Point defects in crystals that contain aluminium: maximum shift of a host atom, defect formation energy and outward shift of the neighbours

This table lists maximum shift of a host atom, defect formation energy and outward shift of the neighbours for 13 point defects in crystals that contain aluminium. All values were calculated with SevenNet-0+D3(BJ) in SevenNet 0.13.0.

| crystal | crystal structure | defect | max. shift of a host atom (Å) | defect formation energy (eV) | mean outward shift of neighbours (Å) |
|---|---|---|---|---|---|
| GaAlP2 | P-4m2 | Ga-on-P antisite, cell of 32 atoms | 0.14 | 1.9 | 0.11 |
| YAlO3 | Imma | Al-on-Y antisite, cell of 40 atoms | 0.54 | 3.7 | −0.29 |
| Al5InAs6 | P3m1 | In-on-Al antisite (site 4 of 5), cell of 48 atoms | 0.16 | 0.5 | 0.13 |
| YSc2AlN4 | R3m | Sc vacancy (site 2 of 2), cell of 31 atoms | 0.15 | 8.8 | 0.14 |
| AlGa2In2As5 | R3m | Ga vacancy (site 2 of 2), cell of 29 atoms | 0.56 | 2.0 | −0.31 |
| AlGa2InO6 | Cm | In-on-Ga antisite (6-fold site), cell of 30 atoms | 0.19 | 0.6 | 0.13 |
| AlIn3N4 | Pm | Al-on-In antisite (site 2 of 3), cell of 32 atoms | 0.23 | −3.0 | −0.22 |
| AlGaInP3 | Cm | P vacancy (next to 1 Al, 2 Ga and 1 In), +1.6% biaxial strain in the (100) plane, cell of 35 atoms | 0.78 | 2.7 | −0.25 |
| AlAs | zinc blende | As-on-Al antisite, cell of 32 atoms | 0.06 | 0.8 | 0.06 |
| Sc2Al3GaN6 | Cm | N vacancy (next to 1 Al, 1 Ga and 2 Sc), cell of 35 atoms | 0.26 | 4.2 | −0.09 |
| AlGaPN | P3m1 | P vacancy (next to 1 Al and 3 Ga), −1% biaxial strain in the (0001) plane, cell of 31 atoms | 0.44 | 0.6 | −0.23 |
| AlGaO3 | R3c | Ga-on-Al antisite, cell of 40 atoms | 0.06 | 3.1 | 0.05 |
| YSc3AlN5 | R3m | Sc vacancy (site 2 of 3), cell of 29 atoms | 0.19 | 8.3 | 0.18 |

Where the maximum shift of a host atom is larger, the outward shift of the neighbours is usually smaller. The Sc vacancy in YSc3AlN5 and the As-on-Al antisite in AlAs run against this tendency. The maximum shift of a host atom of the Sc vacancy in YSc3AlN5 is larger, at 0.19 Å against 0.06 Å. Yet its outward shift of the neighbours is larger, at 0.18 Å against 0.06 Å. For the 3 crystals that contain phosphorus, the maximum shift of a host atom averages 0.45 Å. For all others it averages 0.24 Å.

Only neutral defects are included. The reservoir for exchanged atoms is the pure elements.